Here are 7 crystals that contain iodine with their minimum direct gaps, calculated with r2SCAN using GPAW 26.7.0. These calculations start from structures that had already been relaxed with r2SCAN+D3(BJ). Unlike the other columns, the mean atomic mass is simply worked out from the formula.

```
crystal    structure  minimum direct gap (eV)  mean atomic mass (u)
Bi2IClO2      Pmn2_1                     2.44                102.05
Bi2Se2ICl     Pmn2_1                     1.98                123.04
AsI3             R-3                     2.44                113.91
BiI             C2/m                     0.98                167.94
Bi2S2ICl      Pmn2_1                     2.31                107.40
InCuI4          C2/m                     0.41                114.33
SbI3             R-3                     2.30                125.62
```

AsI3 and InCuI4 have nearly the same mean atomic mass (113.91 u and 114.33 u), but clearly different values of the minimum direct gap: 2.44 eV against 0.41 eV. Broadly speaking, a crystal with a higher mean atomic mass has a smaller minimum direct gap, but the pattern is not strict. Against this, SbI3 has a higher mean atomic mass than InCuI4 (125.62 u against 114.33 u), while its minimum direct gap is larger: 2.30 eV against 0.41 eV. The 3 crystals that contain chlorine have a mean minimum direct gap of 2.24 eV, and the others one of 1.53 eV.